**Electron affinity, ionisation energy and band gap for a set of films with (110) faces**

This table covers 6 films with (110) faces. Its columns show the electron affinity, ionisation energy and band gap. Each value is the result of a calculation with rev-vdW-DF2, done in VASP 6.6.1. A separate method, PBEsol, was used earlier to relax the crystal structures.

```
crystal      crystal structure             film  electron affinity (eV)  ionisation energy (eV)  band gap (eV)
ZnSe(110)          zinc blende           17.9 Å                     4.3                   5.791           1.53
GaAs(110)          zinc blende            4.0 Å                     3.9                   5.331           1.43
Si(110)                diamond  7.7 Å, H-capped                     3.7                   4.936           1.23
Pb2TeS(110)             P4/mmm           12.6 Å                     4.1                   4.622           0.52
YAl2N3(110)             Cmc2_1            5.0 Å                     2.2                   3.728           1.50
KH(110)              rock salt            4.0 Å                     1.4                   3.629           2.22
```

The electron affinity and the ionisation energy tend to rise together. Where the electron affinity is larger, the ionisation energy is usually higher too. The tendency does not hold for Pb2TeS(110) and GaAs(110). With 4.1 eV against 3.9 eV, Pb2TeS(110) has the larger electron affinity, but with 4.622 eV against 5.331 eV, its ionisation energy is lower. ZnSe(110) has the highest ionisation energy in the table, at 5.791 eV. KH(110) has the lowest, at 3.629 eV.